Calculations with r2SCAN, run in VASP, supplied the c-axis product of resistivity and mean free path and c-axis Drude plasma energy of the 7 crystals of space group P3m1 that contain carbon collected in the table below.

```
crystal  c-axis product of resistivity and mean free path (×10⁻¹⁶ Ω m²)  c-axis Drude plasma energy (eV)
MoSi2C3                                                          121.93                             1.24
TiWC                                                              46.12                             1.68
TiMoC                                                             30.57                             1.82
HfTiPC                                                            19.43                             3.16
TaVC                                                              20.78                             3.18
AlWC2                                                             12.84                             3.57
TaSiC2                                                            15.01                             3.59
```

There is a general trend linking the two properties. Crystals whose c-axis Drude plasma energy is higher mostly have a c-axis product of resistivity and mean free path that is smaller. The trend does not always hold. TaVC has a higher c-axis Drude plasma energy than HfTiPC (3.18 eV against 3.16 eV), yet its c-axis product of resistivity and mean free path is larger: 20.78 ×10⁻¹⁶ Ω m² compared with 19.43 ×10⁻¹⁶ Ω m². MoSi2C3 has the lowest c-axis Drude plasma energy in the table (1.24 eV), and TaSiC2 the highest (3.59 eV).